# Crystals that contain copper: density of states near the Fermi level and formation energy

Calculated values of the density of states near the Fermi level and formation energy for 10 crystals that contain copper are collected in the table. The calculations used PBE in VASP.

\begin{tabular}{lrr}
\hline
crystal & DOS within 0.2 eV of the Fermi level (states/eV per atom) & formation energy (eV/atom) \\
\hline
Al2CuIr (Cmme) & 0.08 & -0.669 \\
SrCuO2 (Cmcm) & 0.18 & -1.735 \\
CrCuSe2 (R-3m) & 0.24 & -0.248 \\
Al3Cu5 (P-6m2) & 0.25 & -0.137 \\
MgAl2Cu (Cmcm) & 0.27 & -0.187 \\
CuAg5Sn2 (Pmm2) & 0.29 & 0.012 \\
Cu3Si (Cu3Au type) & 0.30 & -0.044 \\
In2Ni3Cu (P-6m2) & 0.55 & 0.000 \\
In2CoNiCu2 (P-6m2) & 0.71 & 0.108 \\
Cu5Se2S3 (R3m) & 0.86 & -0.156 \\
\hline
\end{tabular}

On the whole, the formation energy is higher where the density of states near the Fermi level is higher. Against this tendency, Cu5Se2S3 has a higher density of states near the Fermi level than CuAg5Sn2 (0.86 states/eV per atom against 0.29 states/eV per atom) and still a lower formation energy (−0.156 eV/atom against 0.012 eV/atom). Of all the crystals listed, Cu5Se2S3 has the highest density of states near the Fermi level (0.86 states/eV per atom) and Al2CuIr the lowest (0.08 states/eV per atom). Splitting the table, the 3 crystals that contain aluminium give a mean density of states near the Fermi level of 0.20 states/eV per atom and the remaining ones 0.45 states/eV per atom.